Computed change in volume per atom, distance to the site's neighbours and maximum gap near the Fermi level of point defects in crystals that contain germanium

The table lists change in volume per atom, distance to the site's neighbours and maximum gap near the Fermi level for 15 point defects in crystals that contain germanium, all calculated with r2SCAN in VASP 6.6.1.

| crystal | crystal structure | defect | change in volume (%) | mean distance to neighbours (Å) | max. gap near the Fermi level (eV) |
|---|---|---|---|---|---|
| Mg2Ge | antifluorite | In-doped, cell of 48 atoms | 1.335 | 2.81 | 0.280 |
| Cu2HgGeS4 | I-42m | 10% Cd | 2.771 | 2.54 | 0.210 |
| Si4GeSn | P3m1 | 4.17% P | -0.163 | 2.49 | 0.281 |
| Si7Ge | I-42m | Al-doped, cell of 32 atoms | 0.859 | 2.44 | 0.521 |
| SiGe7 | P3m1 | 3.57% Ga | -0.017 | 2.42 | 0.220 |
| Si5Ge | Cmc2_1 | 25% P | -1.100 | 2.33 | 0.200 |
| Si3Ge | Pmma | 25% P | -2.293 | 2.33 | 0.653 |
| ZnGeO3 | R3c | 25% Bi | 9.004 | 2.31 | 1.553 |
| ZrGeO4 | I4_1/a | Hf-doped, cell of 24 atoms | -0.595 | 2.19 | 4.600 |
| ZrHfGe2O8 | P422 | Nb-doped, cell of 48 atoms | -0.471 | 2.18 | 2.509 |
| GeSn3O8 | Pmmm | Bi-doped, cell of 24 atoms | 3.511 | 2.16 | 0.936 |
| GeC | zinc blende | B-doped, cell of 32 atoms | 1.102 | 2.01 | 1.670 |
| GeSnO4 | P-42_1m | Al-doped, cell of 24 atoms | -3.192 | 1.93 | 2.360 |
| SiGeO4 | Cmmm | 12.5% N, −1% biaxial strain in the (001) plane | 0.930 | 1.86 | 1.783 |
| SiGe5N8 | Pm | Al-doped, cell of 28 atoms | 0.301 | 1.85 | 2.702 |

At the top of the range sits Hf-doped ZrGeO4, with a maximum gap near the Fermi level of 4.600 eV. Si5Ge with 25% P is at the bottom with 0.200 eV. As a rule, though with exceptions, the distance to the site's neighbours is smaller in crystals whose maximum gap near the Fermi level is larger. An exception is Hf-doped ZrGeO4 against SiGeO4 with 12.5% N. Its maximum gap near the Fermi level is larger (4.600 eV against 1.783 eV), yet its distance to the site's neighbours is larger (2.19 Å against 1.86 Å). Among the 6 crystals that contain oxygen, the mean maximum gap near the Fermi level comes to 2.290 eV, while the others have a mean of 0.749 eV.